**Calculated maximum shift of a host atom and outward shift of the neighbours of indium vacancies in crystals that contain indium**

For 16 indium vacancies in crystals that contain indium, the maximum shift of a host atom and outward shift of the neighbours were calculated with PBEsol using the unnamed plane-wave code, and the results are gathered in the following table.

| crystal | crystal structure | defect | max. shift of a host atom (Å) | mean outward shift of neighbours (Å) |
|---|---|---|---|---|
| InCu3O2 | R-3m | In vacancy, cell of 23 atoms | 0.11 | −0.108 |
| Ca4In2N | I4_1/amd | In vacancy, cell of 27 atoms | 0.12 | 0.039 |
| MgIn7 | Fm-3m | In vacancy (next to 10 In and 2 Mg), cell of 31 atoms | 0.14 | −0.078 |
| Y2ScInN4 | C2/m | In vacancy, cell of 31 atoms | 0.15 | 0.140 |
| InCl | Cmcm | In vacancy, cell of 23 atoms | 0.19 | 0.109 |
| InAgSe2 | I-42d | In vacancy, cell of 31 atoms | 0.23 | −0.222 |
| In2Ag3Au3 | Pmm2 | In vacancy, cell of 31 atoms | 0.26 | −0.082 |
| GaInTe2 | Pm | In vacancy (site 3 of 3), cell of 23 atoms | 0.27 | −0.030 |
| GaInO3 | Cm | In vacancy (4-fold site), cell of 29 atoms | 0.28 | 0.050 |
| Ga3In4AsP6 | Cm | In vacancy (site 2 of 4), cell of 27 atoms | 0.30 | −0.261 |
| GaInSb2 | Cm | In vacancy (10-fold site), cell of 31 atoms | 0.37 | −0.107 |
| AlInSbAs | P3m1 | In vacancy, cell of 35 atoms | 0.38 | −0.347 |
| Al5In2As4P3 | R3m | In vacancy (next to 1 As and 3 P), cell of 41 atoms | 0.40 | −0.306 |
| In3As2P | Imm2 | In vacancy (next to 3 As and 1 P), cell of 29 atoms | 0.45 | −0.373 |
| AlGaIn3Sb5 | R3m | In vacancy (site 1 of 3), cell of 39 atoms | 0.58 | −0.473 |
| GaIn5Se6 | – | In vacancy (site 4 of 5), sheet, cell of 35 atoms | 1.05 | −0.672 |

The maximum shift of a host atom and the outward shift of the neighbours tend to run in opposite directions here: a larger maximum shift of a host atom usually goes together with a smaller outward shift of the neighbours. The comparison between the In vacancy in GaInO3 and the In vacancy in InCu3O2 does not fit this picture. The maximum shift of a host atom of the In vacancy in GaInO3 is 0.28 Å, larger than the 0.11 Å of the In vacancy in InCu3O2, but the outward shift of the neighbours of the In vacancy in GaInO3 is larger, at 0.050 Å compared with −0.108 Å. Within this set, the In vacancy in GaIn5Se6 has the largest maximum shift of a host atom, at 1.05 Å, whereas the In vacancy in InCu3O2 has the smallest maximum shift of a host atom, at 0.11 Å.